Table lists 9 crystals of space group I-4 that contain oxygen with band gaps, calculated with PBE in CP2K. Input structures: relaxed with PBEsol. Mean atomic mass is not a calculated result. It follows from the formula.

```
crystal	band gap (eV)	mean atomic mass (u)
SrZrHfPbO6	3.44	66
YNbGe2O8	2.87	38
AlBiO4	1.94	50
SiGeSn2O8	1.51	39
Cr2AgBiO8	1.32	46
AgAuRe2O8	1.18	67
Zr2HfNbO8	0.00	48
SrCaHfTaO6	0.00	58
ZrHfTa2O8	0.00	63
```

Checked band gap against mean atomic mass: no clear connection in these data.

Caveat: some of these crystals exist only on paper, and calculations of this kind do not show which of them can be made.